# Calculated formation energy, mean nearest-neighbour distance and density for crystals of two elements

Here, 14 crystals of two elements are listed with their formation energy, mean nearest-neighbour distance and density. Each value was computed with PET-OMat-S in UPET 0.3.1.

```
crystal     structure  formation energy (eV/atom)  mean nearest-neighbour distance (Å)  density (g/cm³)
SrMg2        P6_3/mmc                      -0.099                                3.375              2.4
Al4In          I4/mmm                       0.091                                2.876              3.9
TiS           WC type                      -1.480                                2.480              4.4
Al2Ni       CdI2 type                      -0.316                                2.476              4.5
BaZn        CsCl type                      -0.178                                3.572              4.8
Zn5Ga             R32                       0.024                                2.634              6.7
CoCu             Imma                       0.155                                2.512              9.0
Cu7Rh           Fm-3m                       0.005                                2.584              9.3
TaSn2          I4/mcm                       0.009                                2.906             10.1
GaPd2           P-62m                      -0.592                                2.617             10.4
VPd3           I4/mmm                      -0.259                                2.738             10.5
ThPb        CsCl type                      -0.177                                3.415             11.9
Ta2Ni    antifluorite                       0.343                                2.573             13.3
Co2Os            C2/c                       0.073                                2.510             14.5
```

The mean nearest-neighbour distance ranges from 2.476 Å for Al2Ni to 3.572 Å for BaZn. Knowing the density of a crystal in this table does not help much to guess its mean nearest-neighbour distance.